We calculated the density, mean nearest-neighbour distance and formation energy of 6 crystals of four elements with PET-MAD-S 1.6 in UPET 0.3.1. The results are collected in the table. The mean atomic mass is derived from the composition and does not depend on the calculations.

\begin{tabular}{lrrrrr}
\hline
crystal & structure & mean atomic mass (u) & density (g/cm³) & mean nearest-neighbour distance (Å) & formation energy (eV/atom) \\
\hline
GaIn2BiP2 & P3m1 & 95.05 & 5.719 & 2.518 & -0.242 \\
Ga2InSbP2 & P3m1 & 73.00 & 4.929 & 2.470 & -0.262 \\
Al2Ga4Sb3N3 & Pm & 61.68 & 5.374 & 2.182 & -0.315 \\
NaTlSn2I6 & P4/mmm & 122.62 & 4.353 & 3.325 & -0.742 \\
Hf2TiC2N & P3m1 & 73.81 & 10.665 & 2.232 & -1.416 \\
Zr2HfTiN4 & Imm2 & 58.10 & 8.537 & 2.226 & -1.911 \\
\hline
\end{tabular}

Of the crystals listed, NaTlSn2I6 has the largest mean nearest-neighbour distance (3.325 Å) and Al2Ga4Sb3N3 the smallest (2.182 Å). Crystals with a higher mean atomic mass mostly have a larger mean nearest-neighbour distance as well. Al2Ga4Sb3N3 does not follow this tendency: its mean atomic mass is higher than that of Zr2HfTiN4 (61.68 u compared with 58.10 u), yet its mean nearest-neighbour distance is smaller (2.182 Å compared with 2.226 Å).